Mean nearest-neighbour distance and band gap of crystals of space group Pm

The mean nearest-neighbour distance and band gap reported here for 8 crystals of space group Pm are calculated values. I obtained them with LDA, as implemented in CP2K 2026.2, and list them in the table. The mean atomic mass follows from the formula and does not depend on the calculations.

| crystal | mean nearest-neighbour distance (Å) | band gap (eV) | mean atomic mass (u) |
|---|---|---|---|
| BiSbP2O8 | 1.64 | 3.45 | 43.4 |
| Y3AlGa3InN8 | 2.00 | 1.18 | 45.6 |
| AlIn3N4 | 2.01 | 0.46 | 53.4 |
| SiGe8Sn6C5 | 2.18 | 0.00 | 69.1 |
| VSnSe2S2 | 2.42 | 0.00 | 65.3 |
| SiGe2Sn | 2.43 | 0.00 | 73.0 |
| TiMoTe2Se2 | 2.58 | 0.00 | 92.8 |
| Bi2Sb2Te3Se3 | 2.93 | 0.16 | 128.1 |

The band gap and the mean atomic mass broadly run against each other in this table. A larger band gap usually comes with a lower mean atomic mass. I find a departure from this tendency in Bi2Sb2Te3Se3 and SiGe8Sn6C5. The band gap is 0.16 eV for Bi2Sb2Te3Se3 and 0.00 eV for SiGe8Sn6C5, so it is larger for Bi2Sb2Te3Se3, yet the mean atomic mass of Bi2Sb2Te3Se3, 128.1 u, is higher than the 69.1 u of SiGe8Sn6C5. The present results do not establish that every crystal considered here can be synthesized. Some of them are known only from calculations.